Exercise on crystals that contain antimony: density, minimum direct gap and effective hole mass

For this exercise we calculated the density, minimum direct gap and effective hole mass of 6 crystals that contain antimony with PBEsol, using Quantum ESPRESSO 7.5, and collected the results in the table.

| crystal | structure | density (g/cm³) | minimum direct gap (eV) | hole mass (mₑ) |
|---|---|---|---|---|
| Li3SbS4 | I-43m | 2.94 | 1.67 | 0.669 |
| Li3Sb | P6_3/mmc | 3.08 | 1.83 | 0.439 |
| Al2GaSb2P | Cm | 4.29 | 0.84 | 0.173 |
| AlGa2SbP2 | I-4m2 | 4.27 | 0.49 | 0.165 |
| InAlSb2 | Pmn2_1 | 5.06 | 0.45 | 0.092 |
| InAlSb2 | F-43m | 5.05 | 0.48 | 0.090 |

Crystals with a higher density mostly have a smaller minimum direct gap, although this is a tendency rather than a strict rule. The tendency does not hold for Li3Sb and Li3SbS4. The density of Li3Sb is higher, 3.08 g/cm³ against 2.94 g/cm³, but its minimum direct gap, 1.83 eV, is larger than that of Li3SbS4, 1.67 eV. Of the crystals in the table, InAlSb2 (Pmn2_1) has the highest density, 5.06 g/cm³, and Li3SbS4 has the lowest, 2.94 g/cm³.